Maximum zone-centre phonon frequency without LO shift, mean nearest-neighbour distance and minimum optical phonon frequency for a set of crystals of space group F-43m

For 9 crystals of space group F-43m, the table gives the maximum zone-centre phonon frequency without LO shift, mean nearest-neighbour distance and minimum optical phonon frequency as obtained from PET-OMat-S calculations carried out with UPET.

```
crystal     max. phonon at Γ, no LO shift (cm⁻¹)  mean nearest-neighbour distance (Å)  min. optical phonon at Γ (cm⁻¹)
SrZrTiFeO6                                 854.9                               2.1406                           −255.8
AlCo4Mo                                    414.2                               2.4470                            −92.0
TaCo4W                                     376.2                               2.4882                            −61.1
TaCo4Mo                                    371.3                               2.4885                            −32.1
Ti4FeS8                                    366.5                               2.3482                             43.6
YMgAuPb                                    171.4                               3.1324                             56.4
CrCoIrPb                                   193.1                               2.7298                            128.4
TiTaAlMo                                   316.7                               2.7777                            143.5
CoRe2Si                                    241.2                               2.5982                            160.2
```

The largest mean nearest-neighbour distance in the table belongs to YMgAuPb (3.1324 Å), the smallest to SrZrTiFeO6 (2.1406 Å). Crystals with a larger mean nearest-neighbour distance tend to have a lower maximum zone-centre phonon frequency without LO shift, although the trend is not without exceptions. The trend does not hold for TaCo4W and Ti4FeS8. With 2.4882 Å, TaCo4W has the larger mean nearest-neighbour distance (against 2.3482 Å for Ti4FeS8), but its maximum zone-centre phonon frequency without LO shift is higher: 376.2 cm⁻¹ against 366.5 cm⁻¹. When reading the phonon table, keep in mind that a negative value is the usual way of writing an imaginary frequency. Even a single one is enough to conclude that the structure is not stable in this form. A calculation of this kind does not establish that a crystal can be made, and some of the crystals considered here exist only on paper.